The band gaps of crystals that contain sulfur from calculations

Below, the table shows the band gaps of 14 crystals that contain sulfur, as we calculate them with LDA in GPAW 26.7.0. The calculations use crystal structures that we relax beforehand with PBE. The mean atomic mass does not come from the calculations. It follows directly from the chemical formula.

| crystal | mean atomic mass (u) | band gap (eV) |
|---|---|---|
| HfMoS5 (I4mm) | 62.11 | 0.000 |
| BaSr7Zn4S12 (Pm) | 58.20 | 2.189 |
| NaBiS2 (Cmmm) | 74.02 | 0.912 |
| V2NiS4 (C2/m) | 41.26 | 0.000 |
| Pb2BiAsS6 (C2/m) | 89.07 | 0.000 |
| Zn5Hg3S8 (P3m1) | 74.07 | 0.310 |
| ScTaPb2S6 (Pmna) | 83.27 | 0.000 |
| Mg3Se2S (P3m1) | 43.82 | 2.260 |
| MgSn3Pb2S6 (P4/mmm) | 82.27 | 0.000 |
| Zn3TeSeS (Cm) | 72.46 | 0.794 |
| CdBi2S4 (I-42d) | 94.09 | 0.896 |
| Ga4Te5S (P1) | 94.90 | 0.408 |
| In2TeS (Cm) | 97.32 | 0.696 |
| MgSnSeS (Pmm2) | 63.51 | 0.000 |

The mean atomic mass does not follow the band gap in any clear way here. The 3 crystals that contain lead have a mean band gap of 0.000 eV, while the others average 0.770 eV.

With LDA, calculated band gaps usually fall below the measured ones. Some of these crystals exist only on paper, and calculations like these do not reveal whether all of them can be made.